The table lists the calculated density, birefringence and refractive index of 8 crystals that contain actinium, obtained at the r2SCAN level with the unnamed code. Not all of these crystals were necessarily makeable, and calculations like these could not tell. Some existed only on paper.

```
crystal            density (g/cm³)  birefringence, extraordinary less ordinary index  long-wavelength refractive index
AcCl3 (P6_3/m)                4.71                                             0.065                             1.789
AcBr3 (P6_3/m)                5.65                                             0.072                             1.919
AcClO (P4/nmm)                7.14                                            -0.036                             1.942
Ac4BrCl3O4 (I4mm)             7.26                                            -0.036                             1.960
Ac2BrClO2 (P4mm)              7.37                                            -0.038                             1.976
Ac4Br3ClO4 (I4mm)             7.49                                            -0.038                             1.996
AcBrO (P4/nmm)                7.61                                            -0.039                             2.016
AcI3 (P6_3/m)                 5.84                                             0.084                             2.111
```

Crystals with a higher density mostly had a lower birefringence. One exception was AcI3 compared with AcCl3. Its density was higher, at 5.84 g/cm³ versus 4.71 g/cm³, but its birefringence, at 0.084, was higher than the 0.065 of AcCl3. The series AcCl3 4.71 g/cm³, AcBr3 5.65 g/cm³, AcI3 5.84 g/cm³ replaced one element by the next one down its group, and the density rose with each step. Among the 5 crystals that contain oxygen, the density averaged 7.37 g/cm³, against 5.40 g/cm³ among the rest. Among these crystals, AcBrO had the highest density, at 7.61 g/cm³, and AcCl3 the lowest, at 4.71 g/cm³.